The table lists 6 crystals of the CdI2 type. For each, it gives the elastic constant C12 and maximum atomic spin moment. All values were calculated with rev-vdW-DF2 in VASP 6.6.1.

```json
[
  {"crystal": "CoBr2", "C12 (GPa)": 25.2, "max. spin moment of an atom (μB)": 2.410},
  {"crystal": "CoI2", "C12 (GPa)": 35.3, "max. spin moment of an atom (μB)": 0.909},
  {"crystal": "MnBr2", "C12 (GPa)": 18.8, "max. spin moment of an atom (μB)": 4.404},
  {"crystal": "NiBr2", "C12 (GPa)": 25.0, "max. spin moment of an atom (μB)": 1.346},
  {"crystal": "CoCl2", "C12 (GPa)": 31.8, "max. spin moment of an atom (μB)": 2.479},
  {"crystal": "FeBr2", "C12 (GPa)": 18.3, "max. spin moment of an atom (μB)": 3.452}
]
```

A larger maximum atomic spin moment mostly goes with a lower elastic constant C12. The link is not strict. Not every pair fits. CoCl2 has the larger maximum atomic spin moment, 2.479 μB compared with 1.346 μB for NiBr2. Its elastic constant C12, 31.8 GPa, is higher than the 25.0 GPa of NiBr2.